A comparison of maximum zone-centre phonon frequency without LO shift and volume per atom across crystals of space group Amm2

Listed below are 10 crystals of space group Amm2, each with its maximum zone-centre phonon frequency without LO shift and volume per atom, all calculated with CHGNet 0.3.0 as implemented in the chgnet package.

\begin{tabular}{lrr}
\hline
crystal & max. phonon at Γ, no LO shift (cm⁻¹) & volume per atom (Å³) \\
\hline
LaLu2AlO6 & 614.57 & 12.915 \\
ZrGeO3 & 600.88 & 14.801 \\
Ba2NbFeO6 & 647.76 & 14.059 \\
Si7Sn & 372.77 & 22.221 \\
SnPbO3 & 541.86 & 14.348 \\
TaWO5 & 787.76 & 14.175 \\
LiHf2FeO6 & 840.56 & 13.887 \\
Mg2CrSO8 & 1033.03 & 11.977 \\
Si7Ge & 396.01 & 20.836 \\
PbZrO3 & 509.73 & 15.307 \\
\hline
\end{tabular}

Within this set, the highest maximum zone-centre phonon frequency without LO shift belongs to Mg2CrSO8 (1033.03 cm⁻¹), while the lowest maximum zone-centre phonon frequency without LO shift is found for Si7Sn (372.77 cm⁻¹). Crystals with a higher maximum zone-centre phonon frequency without LO shift tend, on the whole, to have a smaller volume per atom. One departure concerns TaWO5 and LaLu2AlO6. With a maximum zone-centre phonon frequency without LO shift of 787.76 cm⁻¹, TaWO5 exceeds LaLu2AlO6 (614.57 cm⁻¹), while its volume per atom, at 14.175 Å³, is larger than that of LaLu2AlO6, at 12.915 Å³.